# Maximum zone-centre phonon frequency without LO shift and Young's modulus of crystals that contain antimony

Values of maximum zone-centre phonon frequency without LO shift and Young's modulus for 14 crystals that contain antimony. They were calculated in VASP with PBEsol.

```
crystal         structure  max. phonon at Γ, no LO shift (cm⁻¹)  Young's modulus (GPa)
GaBSbN             Pmn2_1                                 907.9                  184.1
BaTaSbO6            F-43m                                 883.6                  296.4
Al5SbAs2P2          I-4m2                                 427.4                   98.7
Al4Sb3P               R3m                                 413.8                   79.0
Al4Sb2AsP              Cm                                 407.3                   86.3
GaSbP6                R3m                                 387.2                   77.5
Al4SbAs3            P-43m                                 381.7                   91.3
Al4Sb3As             Amm2                                 347.8                   78.0
Al2Ga3Sb4As            Cm                                 320.9                   80.5
ZnSiBiSb       I2_12_12_1                                 319.0                   64.8
In3SbAsP               Cm                                 302.6                   66.5
CoAuSb4              P2/m                                 268.2                  111.8
Ga5SbAs4               Cm                                 260.5                   99.4
YNiSb        half-Heusler                                 202.4                  154.2
```

The highest Young's modulus is that of BaTaSbO6, at 296.4 GPa. The lowest Young's modulus is that of ZnSiBiSb, at 64.8 GPa. There is no clear link between Young's modulus and maximum zone-centre phonon frequency without LO shift here.